This table holds calculated distance to the site's neighbours and change in volume per atom for 13 point defects in crystals that contain hafnium. The method was PET-MAD-S 1.6, and the program UPET.

```
crystal     crystal structure                      defect  mean distance to neighbours (Å)  change in volume (%)
HfTaC2                   R-3m   F-doped, cell of 28 atoms                           2.4743                  1.47
Hf2Al4C5                 R-3m   B-doped, cell of 33 atoms                           2.0518                  1.16
HfTiB4                 P6/mmm  Nb-doped, cell of 24 atoms                           2.4243                  1.03
Hf2TiNb3N6               P3m1                     16.7% O                           2.2857                  0.75
Hf2TlC               P6_3/mmc   B-doped, cell of 32 atoms                           2.3181                  0.66
Hf3Ti2N5                 R-3m                     6.67% C                           2.2552                  0.50
HfTiSiGe                   Pm                      25% As                           2.7399                  0.33
HfPdSi                   Pnma                    12.5% Sc                           3.0455                  0.29
Hf6NiSb2                P-62m  Cd-doped, cell of 27 atoms                           2.9887                 -0.05
Hf3TiC4                  Pmmm  Mo-doped, cell of 32 atoms                           2.2428                 -0.44
HfTa2AlC2               P-6m2  Si-doped, cell of 36 atoms                           2.9778                 -0.55
HfZn2             cubic Laves                    12.5% Ta                           3.0062                 -1.04
Zr2HfN3                 P-3m1                      25% Nb                           2.2407                 -2.05
```

The distance to the site's neighbours ranges from 2.0518 Å for B-doped Hf2Al4C5 to 3.0455 Å for HfPdSi with 12.5% Sc. No clear connection between the change in volume per atom and the distance to the site's neighbours is apparent in these data. For the 3 entries that contain nitrogen, the mean distance to the site's neighbours comes to 2.2605 Å. The rest of the table averages 2.6269 Å.